Crystals of three elements: effective electron mass and minimum direct gap

This table contains 14 crystals of three elements. Their effective electron mass and minimum direct gap were computed with LDA (VWN) in FLEUR MaX-R8.1. Relaxation of the crystal structures had been carried out with PBEsol before these calculations.

```
crystal	electron mass (mₑ)	minimum direct gap (eV)
Al2SbAs (P-4m2)	0.110	0.605
ZnCd2S3 (P3m1)	0.118	1.012
TiSiO4 (Cmmm)	0.816	1.020
Al2InN3 (P3m1)	0.206	1.216
SiSn3O8 (C2/m)	0.226	1.327
MgBeSe2 (R-3m)	0.313	1.390
MgZnSe2 (P3m1)	0.120	1.450
GaAlP2 (P3m1)	0.275	1.484
AlIn3O6 (R3)	0.206	1.819
K4SeS (R-3m)	0.320	2.053
NbCu3S4 (P-43m)	1.181	2.086
CsLaS2 (R-3m)	0.555	2.424
LaScO3 (P3m1)	1.031	3.722
YBO3 (cubic perovskite)	0.543	3.782
```

The effective electron mass ranges from 0.110 mₑ for Al2SbAs to 1.181 mₑ for NbCu3S4. A general tendency is observed for the minimum direct gap and the effective electron mass to rise together.

The tendency is not followed by AlIn3O6 and TiSiO4. Although the minimum direct gap of AlIn3O6 is larger (1.819 eV against 1.020 eV), its effective electron mass is smaller than that of TiSiO4 (0.206 mₑ against 0.816 mₑ). A mean effective electron mass of 0.199 mₑ is found for the 4 crystals that contain aluminium. The others average 0.522 mₑ.